We list 7 crystals that contain aluminium in the table below. Each row shows the formation energy, density and volume per atom of one crystal. These values were computed with PET-MAD-S 1.6 in UPET.

<table>
<tr><th>crystal</th><th>structure</th><th>formation energy (eV/atom)</th><th>density (g/cm³)</th><th>volume per atom (Å³)</th></tr>
<tr><td>Al2SbAs</td><td>Pmm2</td><td>-0.409</td><td>3.989</td><td>26.08</td></tr>
<tr><td>AlInAsP</td><td>R3m</td><td>-0.477</td><td>4.234</td><td>24.29</td></tr>
<tr><td>Sc2Al</td><td>P6_3/mmc</td><td>-0.381</td><td>3.039</td><td>21.29</td></tr>
<tr><td>AlGaCu2S4</td><td>I-4</td><td>-0.865</td><td>3.950</td><td>18.50</td></tr>
<tr><td>NaAlPt3</td><td>P6/mmm</td><td>-0.641</td><td>12.320</td><td>17.12</td></tr>
<tr><td>YScAl2N4</td><td>Pmm2</td><td>-1.607</td><td>4.710</td><td>10.75</td></tr>
<tr><td>YAl3N4</td><td>Cmmm</td><td>-1.365</td><td>4.733</td><td>9.91</td></tr>
</table>

- The table shows a tendency. The formation energy mostly grows with the volume per atom.
- Al2SbAs and Sc2Al go against this tendency. The volume per atom of Al2SbAs is larger, at 26.08 Å³ against 21.29 Å³. Yet its formation energy is lower, at -0.409 eV/atom against -0.381 eV/atom.
- Among these crystals, the formation energy is highest for Sc2Al (-0.381 eV/atom). It is lowest for YScAl2N4 (-1.607 eV/atom).